The lattice parameter c, band gap and effective electron mass given below for 11 crystals of space group I-4 come from calculations with WC in SIESTA 5.4.2. The mean atomic mass is not a result of the calculations but follows directly from the formula.

```
crystal       c (Å)  band gap (eV)  mean atomic mass (u)  electron mass (mₑ)
Hf2SiGeO8   10.4317          4.293                  48.8                1.13
K2BaGeO4     8.8818          2.923                  44.0                0.44
Al2CdS4     10.1921          2.883                  42.1                0.26
Ga2CdS4     10.2816          2.175                  54.3                0.21
ZrTi2SnO8   10.5601          2.123                  36.1                1.11
Ga2HgS4     10.3226          1.713                  66.9                0.19
AlGaAg2S4   10.4711          1.485                  55.1                0.18
MgCdSi2As4  10.8877          1.048                  61.6                0.09
Ga2HgSe4    10.9034          0.949                  93.7                0.10
Ga2HgTe4    11.9037          0.744                 121.5                0.08
GaInHgTe4   12.3212          0.321                 127.9                0.05
```

Of all the crystals listed, Hf2SiGeO8 has the largest effective electron mass (1.13 mₑ) and GaInHgTe4 the smallest (0.05 mₑ). On the whole, crystals with a larger effective electron mass also tend to have a larger band gap, although the trend is not without exceptions. ZrTi2SnO8 and Al2CdS4 go against this tendency: with an effective electron mass of 1.11 mₑ, ZrTi2SnO8 exceeds Al2CdS4 (0.26 mₑ) in this respect, yet its band gap, 2.123 eV, is smaller than that of Al2CdS4, 2.883 eV. For the 3 crystals that contain oxygen, the mean effective electron mass comes to 0.89 mₑ, and for the rest it comes to 0.14 mₑ. Replacing one element by its heavier group neighbours lowers the effective electron mass at each step: Ga2HgS4 0.19 mₑ, Ga2HgSe4 0.10 mₑ, Ga2HgTe4 0.08 mₑ. Hf2SiGeO8 and ZrTi2SnO8 differ little in effective electron mass, at 1.13 mₑ and 1.11 mₑ, but clearly in band gap, at 4.293 eV and 2.123 eV.

These calculations do not establish that all the crystals can be made, and some of them exist only on paper.